This table contains 10 films with (010) faces. Their surface energy and density of states near the Fermi level were not taken from experiment but calculated with PBE in Quantum ESPRESSO.

```json
[
  {"crystal": "PtIrGe2(010)", "crystal structure": "Pmc2_1", "film": "18.8 Å", "surface energy (J/m²)": 1.58, "DOS within 0.2 eV of the Fermi level (states/eV per atom)": 0.201},
  {"crystal": "HfTa2NbO8(010)", "crystal structure": "Imm2", "film": "7.0 Å", "surface energy (J/m²)": 0.71, "DOS within 0.2 eV of the Fermi level (states/eV per atom)": 0.336},
  {"crystal": "ZrHfSi2(010)", "crystal structure": "Pmc2_1", "film": "15.9 Å", "surface energy (J/m²)": 2.27, "DOS within 0.2 eV of the Fermi level (states/eV per atom)": 0.574},
  {"crystal": "TiSi(010)", "crystal structure": "Pnma", "film": "5.5 Å", "surface energy (J/m²)": 1.90, "DOS within 0.2 eV of the Fermi level (states/eV per atom)": 0.607},
  {"crystal": "ZrSi(010)", "crystal structure": "Pnma", "film": "3.8 Å", "surface energy (J/m²)": 1.87, "DOS within 0.2 eV of the Fermi level (states/eV per atom)": 0.618},
  {"crystal": "TaNbCN(010)", "crystal structure": "Cm", "film": "4.5 Å", "surface energy (J/m²)": 2.80, "DOS within 0.2 eV of the Fermi level (states/eV per atom)": 0.681},
  {"crystal": "NbW(010)", "crystal structure": "Cmmm", "film": "20.5 Å", "surface energy (J/m²)": 2.67, "DOS within 0.2 eV of the Fermi level (states/eV per atom)": 0.769},
  {"crystal": "TiTaSiGe(010)", "crystal structure": "Cm", "film": "7.1 Å", "surface energy (J/m²)": 1.71, "DOS within 0.2 eV of the Fermi level (states/eV per atom)": 0.812},
  {"crystal": "Ti2GaSi(010)", "crystal structure": "Pmc2_1", "film": "15.3 Å", "surface energy (J/m²)": 2.13, "DOS within 0.2 eV of the Fermi level (states/eV per atom)": 0.941},
  {"crystal": "Ba2InBi(010)", "crystal structure": "Amm2", "film": "10.6 Å", "surface energy (J/m²)": 0.55, "DOS within 0.2 eV of the Fermi level (states/eV per atom)": 1.016}
]
```

When the crystals are ordered by density of states near the Fermi level, the values of the surface energy show no clear trend. The highest surface energy in the table is found for TaNbCN(010) (2.80 J/m²), the lowest for Ba2InBi(010) (0.55 J/m²).